# Crystals that contain indium: calculated bulk modulus, density and maximum zone-centre phonon frequency without LO shift

The table below lists the bulk modulus, density and maximum zone-centre phonon frequency without LO shift of 17 crystals that contain indium, all calculated with PET-MAD-S 1.6 in UPET 0.3.1.

| crystal | bulk modulus (GPa) | density (g/cm³) | max. phonon at Γ, no LO shift (cm⁻¹) |
|---|---|---|---|
| InAuSn2 (P4/mmm) | 61 | 9.7 | 128.1 |
| In5Ag2 (C2/m) | 51 | 8.3 | 133.3 |
| InAuSb2 (R3m) | 52 | 7.3 | 165.9 |
| Ga5InSb6 (Cm) | 47 | 5.5 | 217.3 |
| GaIn2Sb2As (Pm) | 48 | 5.6 | 218.6 |
| GaInAs2 (P-4m2) | 58 | 5.4 | 238.7 |
| In2Cu2Se3S (C2) | 61 | 5.5 | 290.5 |
| Al2GaInSb4 (Cm) | 47 | 4.9 | 310.8 |
| Li2AlIn (Heusler) | 39 | 3.7 | 350.2 |
| GaIn4P5 (R3m) | 67 | 4.6 | 364.2 |
| AlGa3In2P6 (P3m1) | 74 | 4.1 | 452.0 |
| YSc2InN4 (I-4m2) | 184 | 5.8 | 512.8 |
| Ga2In4As3N3 (Cm) | 91 | 6.1 | 513.8 |
| YInN2 (P4/nmm) | 154 | 7.0 | 604.9 |
| InBP2 (P3m1) | 89 | 4.3 | 707.5 |
| InAlN2 (R3m) | 169 | 5.5 | 731.9 |
| Al6GaInN8 (Pm) | 190 | 4.3 | 833.4 |

As a rule, though not a strict one, the crystals with a higher maximum zone-centre phonon frequency without LO shift are also those with a higher bulk modulus. The tendency does not always hold. For Li2AlIn the maximum zone-centre phonon frequency without LO shift is 350.2 cm⁻¹, for InAuSn2 it is 128.1 cm⁻¹. The bulk modulus of Li2AlIn is 39 GPa, which is lower than the 61 GPa of InAuSn2. Among the crystals, 5 contain nitrogen. Their mean bulk modulus is 158 GPa, whereas that of the others is 58 GPa. YSc2InN4 and Ga2In4As3N3 have nearly the same maximum zone-centre phonon frequency without LO shift, 512.8 cm⁻¹ and 513.8 cm⁻¹, yet their bulk moduli differ clearly: 184 GPa against 91 GPa.